Below are 9 crystals that contain oxygen with their degree of spin polarisation near the Fermi level, net spin moment per atom and density of states near the Fermi level. The values were calculated with r2SCAN, using VASP. Structure relaxation was done earlier, with PBEsol. The mean atomic mass column comes from the formula, not from the calculations. These results say nothing about whether every crystal here can be made, and some exist only on paper.

| crystal | structure | degree of spin polarisation (%) | net moment per atom (μB) | DOS within 0.2 eV of the Fermi level (states/eV per atom) | mean atomic mass (u) |
|---|---|---|---|---|---|
| V2SeO2 | I4_1md | 68 | 0.62 | 0.603 | 42.57 |
| VMn2FeO6 | P4/mmm | 32 | 1.33 | 0.220 | 31.27 |
| LaSc2TiO6 | P-3m1 | 99 | 0.10 | 0.408 | 37.27 |
| LaYV2O6 | P-3m1 | 100 | 0.40 | 0.351 | 42.57 |
| La2AlRuO6 | R-3 | 100 | 0.10 | 0.421 | 50.19 |
| Ti2Te2O | P-6m2 | 69 | 0.39 | 0.671 | 73.39 |
| La2TiFeO6 | P4/mmm | 55 | 0.39 | 0.264 | 47.75 |
| BaYMn2O5 | P4/mmm | 38 | 0.97 | 0.149 | 46.23 |
| SrCaHfIrO6 | I-4 | 91 | 0.10 | 0.339 | 59.44 |

Split the table by whether the crystals contain vanadium: the 3 that do average 0.78 μB in net spin moment per atom, the others 0.34 μB. On the whole, the degree of spin polarisation near the Fermi level is lower where the net spin moment per atom is larger. An exception is LaYV2O6: its net spin moment per atom is larger than that of SrCaHfIrO6 (0.40 μB against 0.10 μB), yet its degree of spin polarisation near the Fermi level is higher (100 % against 91 %).